Here are 12 single layers with their minimum direct gap, ionisation energy and electron affinity, calculated with r2SCAN using VASP 6.6.1. For the geometries, I used structures relaxed with PBEsol.

| crystal | minimum direct gap (eV) | ionisation energy (eV) | electron affinity (eV) |
|---|---|---|---|
| SbP | 0.5 | 4.1 | 3.7 |
| PbSe | 1.6 | 4.5 | 2.9 |
| ScSb3Te3Se3 | 1.4 | 5.3 | 4.4 |
| NbI2O | 1.3 | 5.5 | 4.3 |
| P2Se3 | 2.3 | 5.6 | 3.6 |
| BiSb3Se6 | 1.1 | 5.6 | 4.8 |
| InTe | 2.1 | 5.7 | 3.7 |
| Hf4SnSe10 | 1.0 | 5.9 | 5.3 |
| TiGeO3 | 2.3 | 6.0 | 4.0 |
| GeSiO3 | 5.1 | 6.2 | 1.4 |
| CaMg2I6 | 4.2 | 6.7 | 2.5 |
| CaMg2Br6 | 5.4 | 7.8 | 2.4 |

Where the minimum direct gap is larger, the ionisation energy tends to be higher too. PbSe doesn't follow this. Its minimum direct gap is larger than that of Hf4SnSe10 (1.6 eV against 1.0 eV), yet its ionisation energy, 4.5 eV, is lower than the 5.9 eV of Hf4SnSe10. ScSb3Te3Se3 and BiSb3Se6 are another exception: ScSb3Te3Se3 has the larger minimum direct gap (1.4 eV against 1.1 eV), yet its ionisation energy is lower than that of BiSb3Se6 (5.3 eV against 5.6 eV). The highest ionisation energy belongs to CaMg2Br6 (7.8 eV), while SbP has the lowest (4.1 eV). On average, the ionisation energy is 5.0 eV for the 3 crystals that contain antimony and 6.0 eV for the others.